For 7 crystals that contain boron, we calculated the band gaps with r2SCAN-L, using VASP. The results are collected in the table below. Structural relaxation was carried out separately, with r2SCAN+rVV10, ahead of these calculations. Unlike the calculated values, the mean atomic mass comes from the formula rather than from the calculations.

| crystal | structure | mean atomic mass (u) | band gap (eV) |
|---|---|---|---|
| BSbAsP | R3m | 59.6 | 0.000 |
| BP | Fmm2 | 20.9 | 0.360 |
| B4P3N | Imm2 | 18.8 | 0.572 |
| B2PN | Amm2 | 16.7 | 0.671 |
| B4PN3 | Imm2 | 14.5 | 1.688 |
| BN | Fmm2 | 12.4 | 3.623 |
| BN | R3m | 12.4 | 4.320 |

The band gap is largest for BN (R3m) (4.320 eV) and smallest for BSbAsP (0.000 eV). Broadly, where the mean atomic mass is higher, the band gap is smaller.